This table gives the minimum optical phonon frequency and transverse speed of sound of 12 crystals of three elements, as obtained from PBEsol calculations carried out in the unnamed plane-wave code.

| crystal | structure | min. optical phonon at Γ (cm⁻¹) | transverse speed of sound (km/s) |
|---|---|---|---|
| Li2NiO2 | Immm | 262.3 | 3.779 |
| Ti3CdN | Pm-3m | 166.1 | 3.743 |
| TiTaMo2 | P4mm | 123.0 | 2.694 |
| Sc3In2N5 | Immm | 111.8 | 4.510 |
| LaHfN2 | R-3m | 104.2 | 3.513 |
| YScSb | P4/nmm | 84.0 | 2.798 |
| La3Sb2S | P-3m1 | 74.7 | 2.364 |
| GaAlSb2 | R3m | 44.1 | 2.478 |
| ScAlAu | P6_3mc | 42.3 | 2.612 |
| In2CuAg | Pmm2 | 35.6 | 1.315 |
| GaIn6As7 | R3m | 24.8 | 2.221 |
| K2Na3I5 | I4/mmm | 21.0 | 1.453 |

In most cases, a higher transverse speed of sound goes together with a higher minimum optical phonon frequency. A comparison of Sc3In2N5 with Ti3CdN runs against this tendency: Sc3In2N5 has a higher transverse speed of sound (4.510 km/s against 3.743 km/s), and yet its minimum optical phonon frequency, 111.8 cm⁻¹, is lower than the 166.1 cm⁻¹ of Ti3CdN. The tendency is broken again by LaHfN2 and TiTaMo2. For LaHfN2 we find a higher transverse speed of sound than for TiTaMo2, namely 3.513 km/s against 2.694 km/s, and yet a minimum optical phonon frequency of 104.2 cm⁻¹, which is lower than the 123.0 cm⁻¹ found for TiTaMo2. Among the crystals in the table, Sc3In2N5 has the highest transverse speed of sound (4.510 km/s) and In2CuAg has the lowest transverse speed of sound (1.315 km/s).